Calculations with SevenNet-0 in SevenNet 0.13.0 gave Young's modulus, longitudinal speed of sound and elastic constant C44 for 16 crystals that contain sulfur, as tabulated below.

| crystal | structure | Young's modulus (GPa) | longitudinal speed of sound (km/s) | C44 (GPa) |
|---|---|---|---|---|
| Hf2SN2 | P-3m1 | 133.34 | 4.8 | 45 |
| HfTiSO | P3m1 | 121.90 | 4.4 | 31 |
| Ti3Pb2S2 | R-3m | 74.92 | 3.9 | 27 |
| Zn2SeS | P-4m2 | 67.82 | 4.6 | 35 |
| Pb7Se3S4 | R-3m | 55.03 | 3.1 | 34 |
| ScGaAu2S4 | P-3m1 | 50.44 | 3.7 | 9 |
| MgCdS2 | P-4m2 | 49.56 | 4.8 | 27 |
| Zn2Cd2SeS3 | P3m1 | 47.28 | 4.2 | 13 |
| InTlS2 | P6_3/mmc | 44.13 | 3.2 | 14 |
| SrS2 | I4/mcm | 39.63 | 4.2 | 15 |
| Zn2TeS | P3m1 | 37.84 | 3.8 | 12 |
| Cd3HgSe2S2 | P3m1 | 36.66 | 3.4 | 12 |
| Hg6SeS5 | P3m1 | 32.31 | 2.9 | 10 |
| Cd3TeSeS | P3m1 | 31.99 | 3.3 | 10 |
| HgS | zinc blende | 23.59 | 2.8 | 13 |
| Ga2GeS | I-42d | 23.10 | 3.5 | 8 |

Elastic constant C44 generally follows Young's modulus: crystals whose Young's modulus is higher mostly have a higher elastic constant C44. Compare ScGaAu2S4 and HgS: ScGaAu2S4 has the higher Young's modulus (50.44 GPa, 23.59 GPa), yet its elastic constant C44 of 9 GPa is lower than that of HgS, 13 GPa. ScGaAu2S4 and MgCdS2 have nearly the same Young's modulus, 50.44 GPa and 49.56 GPa, but clearly different elastic constant C44: 9 GPa against 27 GPa.